The table below lists the outward shift of the neighbours, defect formation energy and maximum shift of a host atom of 13 point defects in crystals that contain nickel, calculated with PBE in the unnamed code.

```
crystal      crystal structure                                                                defect  mean outward shift of neighbours (Å)  defect formation energy (eV)  max. shift of a host atom (Å)
Co2Ni3Si10                R-3m                                          Co vacancy, cell of 44 atoms                                 -0.10                           2.9                            0.2
NiPdSi                   P-62m           Pd-on-Si antisite (next to 3 Ni and 6 Pd), cell of 27 atoms                                  0.14                           2.2                            0.3
NiRu3                    P-6m2  Ni vacancy, +1% biaxial strain in the (0001) plane, cell of 35 atoms                                  0.00                           2.0                            0.0
Zr2Ni                   I4/mcm                                          Ni vacancy, cell of 23 atoms                                  0.00                           2.0                            0.1
CsRbNi2Cl6               P-6m2                            Cl vacancy (site 1 of 2), cell of 29 atoms                                  0.12                           1.8                            0.2
MgNi3C                   Pm-3m                                   Ni-on-Mg antisite, cell of 35 atoms                                 -0.10                           1.6                            0.1
Ni2Si             antifluorite                                          Ni vacancy, cell of 23 atoms                                 -0.08                           1.5                            0.1
ZrNiRuSi2                I-4m2                                          Ru vacancy, cell of 24 atoms                                 -0.21                           1.3                            0.2
Co3Ni3P4                  Pmm2                           Ni vacancy (11-fold site), cell of 29 atoms                                 -0.02                           1.2                            0.1
Ni2B                    I4/mcm                                           B vacancy, cell of 23 atoms                                  0.00                           0.4                            0.0
MgNi4S8                   R-3m                             S vacancy (3-fold site), cell of 25 atoms                                  0.17                           0.3                            0.3
Ni3IrSi2Ge2               I4mm                     Si-on-Ge antisite (6-fold site), cell of 32 atoms                                 -0.07                          -0.6                            0.1
Mn2NiO3                  P-3m1                                   Mn-on-Ni antisite, cell of 48 atoms                                  0.03                          -1.2                            0.1
```

The maximum shift of a host atom does not follow the outward shift of the neighbours in any clear way here. The outward shift of the neighbours ranges from -0.21 Å for the Ru vacancy in ZrNiRuSi2 to 0.17 Å for the S vacancy in MgNi4S8.

Defect energies are for neutral defects, with atoms exchanged with the pure elements.